## Computed mean nearest-neighbour distance, formation energy and band gap of crystals that contain yttrium

Listed are 18 crystals that contain yttrium with their mean nearest-neighbour distance, formation energy and band gap, all calculated with PBEsol as implemented in Quantum ESPRESSO.

```
crystal,mean nearest-neighbour distance (Å),formation energy (eV/atom),band gap (eV)
Y3AsSe3 (R3m),2.882,-1.06,0.000
YSc2Al2N5 (I4mm),2.082,-1.54,0.363
YInMoSnS8 (I-4m2),2.358,-0.60,0.000
YAgO2 (R-3m),2.095,-2.32,2.542
Y2AlGaN4 (I-4),2.011,-1.22,2.555
CaYSbS (P4/mmm),2.951,-1.60,0.000
Y2Ge2O7 (C2/c),1.842,-2.69,3.983
YSc3B4O12 (R32),1.531,-3.12,4.600
YSc5N6 (Pmmm),2.238,-2.03,0.000
YAlGaN3 (I4mm),2.009,-0.92,0.769
YGa2InN4 (I-4),2.022,-0.64,1.321
YAl2Cu3O6 (C2/m),1.884,-2.15,2.014
Y6ScGaN8 (C2/m),2.336,-1.63,0.256
YSc3B8 (P6/mmm),2.044,-0.80,0.000
Y4MgZnS8 (F-43m),2.502,-1.83,1.040
Y2Hf3PC4 (R3m),2.366,-0.81,0.000
Y3Ag2Ir (P-3m1),2.992,-0.51,0.000
Y3AgIr2 (P-3m1),2.954,-0.66,0.000
```

The mean nearest-neighbour distance of Y3Ag2Ir, 2.992 Å, is the largest mean nearest-neighbour distance listed, while that of YSc3B4O12, 1.531 Å, is the smallest mean nearest-neighbour distance. In general, the mean nearest-neighbour distance is smaller where the band gap is larger. Y4MgZnS8 and YSc3B8 go against this tendency: Y4MgZnS8 has the larger band gap (1.040 eV against 0.000 eV), yet its mean nearest-neighbour distance is larger (2.502 Å against 2.044 Å).